The table lists the Poisson's ratio and volume per atom of 13 crystals of space group P2_1, calculated with SevenNet-0 in SevenNet. The mean atomic mass is not a result of the calculations. It follows directly from the chemical formula.

| crystal | mean atomic mass (u) | Poisson's ratio | volume per atom (Å³) |
|---|---|---|---|
| SiCO4 | 17.3 | 0.1855 | 11.090 |
| SiGeN2O | 28.9 | 0.2142 | 13.205 |
| ZrHfSn2O8 | 52.9 | 0.3005 | 12.851 |
| La2YAlO6 | 49.0 | 0.3013 | 15.242 |
| YNbO4 | 41.0 | 0.3085 | 12.499 |
| Co2SiGe | 54.6 | 0.3317 | 11.657 |
| Ru2SiGe | 75.7 | 0.3352 | 14.071 |
| Fe2SiGe | 53.1 | 0.3414 | 11.831 |
| CoRuSi2 | 54.0 | 0.3707 | 12.058 |
| PdRuGe2 | 88.2 | 0.4128 | 15.242 |
| CrMoSi2 | 51.0 | 0.4192 | 13.463 |
| Re2SiGe | 118.3 | 0.4285 | 14.462 |
| Cu5Au5Sn2 | 128.3 | 0.4581 | 16.438 |

The highest Poisson's ratio belongs to Cu5Au5Sn2, at 0.4581. The lowest Poisson's ratio belongs to SiCO4, at 0.1855. As a tendency, a higher mean atomic mass goes with a higher Poisson's ratio. A few crystals may depart from it. Not every pair follows the tendency. Co2SiGe has the higher mean atomic mass (54.6 u, compared with 51.0 u for CrMoSi2), yet its Poisson's ratio is lower (0.3317, compared with 0.4192). The tendency is broken once more by ZrHfSn2O8 and YNbO4. For ZrHfSn2O8 we find a mean atomic mass of 52.9 u, and for YNbO4 one of 41.0 u, so ZrHfSn2O8 has the higher mean atomic mass. Its Poisson's ratio, however, is 0.3005 and therefore lower than the 0.3085 found for YNbO4. Averaged over the 5 crystals that contain oxygen, the Poisson's ratio comes to 0.2620, compared with 0.3872 for the rest.